Calculated values of the volume per atom, Young's modulus and Poisson's ratio for 9 crystals of three elements are collected in the table. The calculations used PET-OMat-S in UPET.

| crystal | volume per atom (Å³) | Young's modulus (GPa) | Poisson's ratio |
|---|---|---|---|
| CrPbO3 (cubic perovskite) | 11.91 | 121.7 | 0.364 |
| CdPb2Te3 (P-3m1) | 33.18 | 33.1 | 0.359 |
| Hf2NiRu (Immm) | 16.60 | 144.3 | 0.357 |
| Cd6Te5Se (Cm) | 35.22 | 35.2 | 0.336 |
| ZrAlC2 (R-3m) | 11.51 | 176.6 | 0.335 |
| CoNiB2 (I-4m2) | 7.93 | 310.0 | 0.311 |
| Zr2TiN3 (P2/m) | 11.38 | 336.3 | 0.266 |
| Li5HfP3 (C2/c) | 17.58 | 77.2 | 0.221 |
| Si5SnN8 (R-3m) | 9.27 | 484.5 | 0.180 |

A larger volume per atom mostly goes with a lower Young's modulus in this table. The tendency does not hold for Hf2NiRu and CrPbO3: Hf2NiRu has the larger volume per atom, 16.60 Å³ against 11.91 Å³, but a higher Young's modulus, 144.3 GPa against 121.7 GPa. Looking at the Young's modulus column, the highest value belongs to Si5SnN8 (484.5 GPa) and the lowest to CdPb2Te3 (33.1 GPa).